**Results for films with (111) faces, electron affinity, mean nearest-neighbour distance and ionisation energy**

Here are calculated values for 8 films with (111) faces, covering electron affinity, mean nearest-neighbour distance and ionisation energy, obtained with r2SCAN using VASP.

```
crystal,crystal structure,film,electron affinity (eV),mean nearest-neighbour distance (Å),ionisation energy (eV)
CaCl2(111),fluorite,7.6 Å,1.8,2.90,7.7
BaCl2(111),fluorite,12.5 Å,1.3,3.16,7.4
Rb2PdCl6(111),Fm-3m,5.7 Å,5.3,2.57,7.0
Cs2TeCl6(111),Fm-3m,12.0 Å,3.2,2.80,6.2
MoO2(111),–,"8 Å, O at the surface",4.2,2.11,5.3
Ag2O(111),Pn-3m,10.9 Å,4.5,2.06,5.1
K2Te(111),antifluorite,19.0 Å,1.1,3.53,3.6
Mg2Si(111),antifluorite,14.6 Å,2.6,2.71,3.4
```

Rb2PdCl6(111) has the largest electron affinity in the table at 5.3 eV, while K2Te(111) has the smallest at 1.1 eV. There is a general tendency for the electron affinity to be smaller where the mean nearest-neighbour distance is larger, with some exceptions. The trend breaks for Rb2PdCl6(111) relative to MoO2(111), where a larger mean nearest-neighbour distance (2.57 Å rather than 2.11 Å) comes with an electron affinity that is larger, namely 5.3 eV rather than 4.2 eV.